Below are the outward shift of the neighbours, gap between filled and empty levels and maximum shift of a host atom of 17 point defects in crystals that contain cadmium. None of these values is measured: each was calculated with PBEsol, using VASP.

| crystal | crystal structure | defect | mean outward shift of neighbours (Å) | gap between filled and empty levels (eV) | max. shift of a host atom (Å) |
|---|---|---|---|---|---|
| MgCd2S3 | P3m1 | S vacancy (next to 4 Cd), cell of 23 atoms | -0.36 | 1.35 | 0.681 |
| Cd3HgSeS3 | P3m1 | S-on-Hg antisite, cell of 32 atoms | 0.14 | 0.55 | 1.652 |
| Mg5ZnCdSe7 | Imm2 | Se vacancy (site 2 of 7), cell of 27 atoms | -0.27 | 0.81 | 1.119 |
| Mg4CdS5 | R3m | S vacancy (site 4 of 5), cell of 29 atoms | -0.28 | 2.22 | 0.761 |
| In2CdSe4 | P-42m | Cd vacancy, cell of 27 atoms | -0.57 | 0.31 | 0.766 |
| ZnCdSiO4 | I2_12_12_1 | Cd-on-Si antisite, cell of 28 atoms | 0.39 | 0.00 | 0.692 |
| Cd5Te4S | R3m | Te vacancy (site 4 of 4), cell of 29 atoms | -0.44 | 0.38 | 0.948 |
| Cd3HgSe4 | R3m | Se-on-Hg antisite, cell of 32 atoms | 0.03 | 0.15 | 0.200 |
| Zn3CdS4 | P3m1 | Zn vacancy (site 2 of 3), cell of 31 atoms | -0.07 | 0.00 | 0.234 |
| CdH2O2 | – | O vacancy, sheet, cell of 34 atoms | -1.24 | 2.44 | 1.243 |
| MgCd4Te2Se3 | Cm | Se vacancy (next to 4 Cd), cell of 29 atoms | -0.20 | 1.23 | 0.867 |
| CdHg2Se3 | C2 | Se vacancy (2-fold site), cell of 23 atoms | -0.53 | 0.81 | 0.613 |
| Cd6TeSe3S2 | Pm | S-on-Se antisite (site 3 of 3), cell of 24 atoms | -0.08 | 0.29 | 0.098 |
| CdPb2SeS2 | P3m1 | S vacancy (next to 6 Pb), cell of 23 atoms | -0.09 | 0.37 | 0.095 |
| CdCO3 | R-3c | O vacancy, cell of 29 atoms | -0.17 | 2.57 | 0.566 |
| Zn3CdHg3Te7 | R3m | Hg-on-Zn antisite (site 3 of 3), cell of 42 atoms | 0.15 | 0.00 | 0.159 |
| Cd2SnO4 | Pbam | O vacancy (1-fold site), cell of 27 atoms | -0.08 | 0.00 | 0.079 |

There is a general tendency for the gap between filled and empty levels to fall as the outward shift of the neighbours rises: a larger outward shift of the neighbours mostly goes with a smaller gap between filled and empty levels. The trend does not hold everywhere. Compare the O vacancy in CdCO3 and the Cd vacancy in In2CdSe4, with an outward shift of the neighbours of -0.17 Å and -0.57 Å respectively. Although the O vacancy in CdCO3 has the larger outward shift of the neighbours, its gap between filled and empty levels of 2.57 eV is larger than the 0.31 eV found for the Cd vacancy in In2CdSe4. The Cd-on-Si antisite in ZnCdSiO4 has the largest outward shift of the neighbours in the table, at 0.39 Å, whereas the smallest outward shift of the neighbours belongs to the O vacancy in CdH2O2, at -1.24 Å. Of the crystals in the table, 4 contain zinc. Their mean outward shift of the neighbours is 0.05 Å, whereas that of the rest is -0.30 Å.